# Density of states near the Fermi level and distance to the site's neighbours for point defects in crystals that contain molybdenum

Below are 12 point defects in crystals that contain molybdenum with their density of states near the Fermi level and distance to the site's neighbours. Each value was computed in Quantum ESPRESSO at the rev-vdW-DF2 level.

```
crystal      crystal structure                      defect  DOS within 0.4 eV of the Fermi level (states/eV per atom)  mean distance to neighbours (Å)
NbWMo2Se8                P-6m2   S-doped, cell of 36 atoms                                                       0.25                            2.426
W3MoTe4Se4                  Pm                      25% Br                                                       0.30                            2.621
TaMo3S8                  P-6m2  Br-doped, cell of 36 atoms                                                       0.32                            2.634
MoSi2C3                   P3m1                      25% In                                                       0.36                            2.177
NbMoSe4                  P-6m2   W-doped, cell of 24 atoms                                                       0.40                            2.552
ZrMoTe4                  P-6m2                    2.78% Br                                                       0.44                            2.658
TaMoTeSe3                 P3m1   P-doped, cell of 24 atoms                                                       0.44                            2.429
MoTeSe                      Pm                      25% Sb                                                       0.45                            2.782
TiMoSe2S2                 P3m1                      25% As                                                       0.51                            2.561
Ti3MoTe4Se4               P3m1                      25% Bi                                                       0.56                            3.061
TiMoTe4                  P-6m2                    6.25% Sb                                                       0.57                            2.764
TiMoTe2S2                P-6m2                      25% Bi                                                       0.60                            2.725
```

Top of the range in density of states near the Fermi level: TiMoTe2S2 with 25% Bi, 0.60 states/eV per atom. Bottom: S-doped NbWMo2Se8, 0.25 states/eV per atom. A larger distance to the site's neighbours usually goes with a higher density of states near the Fermi level in this table. Br-doped TaMo3S8 goes against this. Its distance to the site's neighbours is larger than that of P-doped TaMoTeSe3 (2.634 Å against 2.429 Å). Yet its density of states near the Fermi level is lower (0.32 states/eV per atom against 0.44 states/eV per atom). One more exception concerns ZrMoTe4 with 2.78% Br and TiMoSe2S2 with 25% As. The distance to the site's neighbours is 2.658 Å for ZrMoTe4 with 2.78% Br and 2.561 Å for TiMoSe2S2 with 25% As, so it is larger for ZrMoTe4 with 2.78% Br. The density of states near the Fermi level is 0.44 states/eV per atom for ZrMoTe4 with 2.78% Br and 0.51 states/eV per atom for TiMoSe2S2 with 25% As. So ZrMoTe4 with 2.78% Br has the lower density of states near the Fermi level here as well. The 4 crystals that contain titanium have a mean density of states near the Fermi level of 0.56 states/eV per atom. The rest average 0.37 states/eV per atom.